**Substitution energy and distance to the site's neighbours of tin-doped crystals**

Using MACE 0.3.16 with MACE-MPA-0, we computed the substitution energy and distance to the site's neighbours of 8 tin-doped crystals. The table summarizes the results.

```
crystal   crystal structure                             defect  substitution energy (eV)  mean distance to neighbours (Å)
CoNiSi2              Pmc2_1         Sn-doped, cell of 32 atoms                       1.6                           2.5553
GaIn3P4                Amm2         Sn-doped, cell of 32 atoms                       0.6                           2.5711
Al6Co                  R-3m         Sn-doped, cell of 28 atoms                       1.1                           2.5721
CuAsS                  Pnma         Sn-doped, cell of 48 atoms                      -0.2                           2.6268
AlInSbAs               P3m1         Sn-doped, cell of 36 atoms                       0.6                           2.7288
BiSb3Se6                  –  Sn-doped, sheet, cell of 20 atoms                      -0.4                           2.9722
Nb2InC             P6_3/mmc         Sn-doped, cell of 32 atoms                       0.1                           3.1361
La3AlC                Pm-3m         Sn-doped, cell of 40 atoms                      -1.5                           3.6675
```

Broadly, a higher substitution energy goes with a smaller distance to the site's neighbours in this set. Compare Sn-doped Al6Co and Sn-doped GaIn3P4: Sn-doped Al6Co has the higher substitution energy, 1.1 eV against 0.6 eV, yet its distance to the site's neighbours of 2.5721 Å is larger than the 2.5711 Å found for Sn-doped GaIn3P4. The largest distance to the site's neighbours in the table belongs to Sn-doped La3AlC (3.6675 Å), the smallest to Sn-doped CoNiSi2 (2.5553 Å).

Energies of the defects, all neutral, refer to exchange of atoms with the pure elements.